### Calculated mean nearest-neighbour distance, Debye temperature and Poisson's ratio of crystals of three elements

For 12 crystals of three elements, the mean nearest-neighbour distance, Debye temperature and Poisson's ratio were computed with Stillinger-Weber in LAMMPS, and the results appear in the table.

```json
[
  {"crystal": "Zn8Se3S5", "structure": "P3m1", "mean nearest-neighbour distance (Å)": 2.37, "elastic Debye temperature (K)": 313, "Poisson's ratio": 0.339},
  {"crystal": "Zn5TeS4", "structure": "R3m", "mean nearest-neighbour distance (Å)": 2.37, "elastic Debye temperature (K)": 336, "Poisson's ratio": 0.352},
  {"crystal": "Zn5Te2S3", "structure": "R3m", "mean nearest-neighbour distance (Å)": 2.42, "elastic Debye temperature (K)": 324, "Poisson's ratio": 0.338},
  {"crystal": "ZnCdSe2", "structure": "Pmc2_1", "mean nearest-neighbour distance (Å)": 2.50, "elastic Debye temperature (K)": 262, "Poisson's ratio": 0.285},
  {"crystal": "Zn4Te3S", "structure": "Pmm2", "mean nearest-neighbour distance (Å)": 2.50, "elastic Debye temperature (K)": 256, "Poisson's ratio": 0.331},
  {"crystal": "Zn4Te3Se", "structure": "P3m1", "mean nearest-neighbour distance (Å)": 2.57, "elastic Debye temperature (K)": 240, "Poisson's ratio": 0.323},
  {"crystal": "Cd4Te3S", "structure": "P-43m", "mean nearest-neighbour distance (Å)": 2.66, "elastic Debye temperature (K)": 212, "Poisson's ratio": 0.286},
  {"crystal": "Zn2HgTe3", "structure": "I-4m2", "mean nearest-neighbour distance (Å)": 2.67, "elastic Debye temperature (K)": 176, "Poisson's ratio": 0.337},
  {"crystal": "ZnCdTe2", "structure": "P3m1", "mean nearest-neighbour distance (Å)": 2.68, "elastic Debye temperature (K)": 199, "Poisson's ratio": 0.315},
  {"crystal": "Zn2Hg3Te5", "structure": "Imm2", "mean nearest-neighbour distance (Å)": 2.70, "elastic Debye temperature (K)": 162, "Poisson's ratio": 0.340},
  {"crystal": "ZnHg3Te4", "structure": "P-43m", "mean nearest-neighbour distance (Å)": 2.71, "elastic Debye temperature (K)": 152, "Poisson's ratio": 0.342},
  {"crystal": "ZnCd7Te8", "structure": "P3m1", "mean nearest-neighbour distance (Å)": 2.77, "elastic Debye temperature (K)": 191, "Poisson's ratio": 0.304}
]
```

Where the mean nearest-neighbour distance was larger, the Debye temperature was usually lower. One exception was ZnCd7Te8 compared with Zn2Hg3Te5. Its mean nearest-neighbour distance was larger, at 2.77 Å versus 2.70 Å, but its Debye temperature, at 191 K, was higher than the 162 K of Zn2Hg3Te5.